# Calculated Young's modulus and elastic constant C33 for crystals of space group I4/mmm

The table below lists Young's modulus and elastic constant C33 for 14 crystals of space group I4/mmm, calculated with PBEsol in the unnamed plane-wave code.

| crystal | Young's modulus (GPa) | C33 (GPa) |
|---|---|---|
| TiAl3 | 217 | 227.49 |
| YSc2BN4 | 240 | 669.80 |
| NiAuSn | 81 | 215.11 |
| V3Cu2 | 195 | 303.47 |
| CuPdSn | 104 | 177.13 |
| LaScP | 79 | 121.85 |
| V7Ir | 218 | 368.53 |
| MoSn2 | 236 | 233.07 |
| ThAl8Ni4 | 215 | 256.34 |
| Hf6Ta | 105 | 139.34 |
| Al2Co | 183 | 211.18 |
| La2Sb | 79 | 116.31 |
| CsCr2P2 | 62 | 55.72 |
| Al | 85 | 111.70 |

At the top of the elastic constant C33 range is YSc2BN4 with 669.80 GPa. At the bottom is CsCr2P2 with 55.72 GPa. Crystals with a higher elastic constant C33 mostly have a higher Young's modulus as well.

An exception: NiAuSn has an elastic constant C33 of 215.11 GPa against 139.34 GPa for Hf6Ta, so the higher value, but a Young's modulus of 81 GPa against 105 GPa, which is lower. For NiAuSn and Al2Co, elastic constant C33 is nearly equal at 215.11 GPa and 211.18 GPa, while Young's modulus differs clearly, 81 GPa against 183 GPa.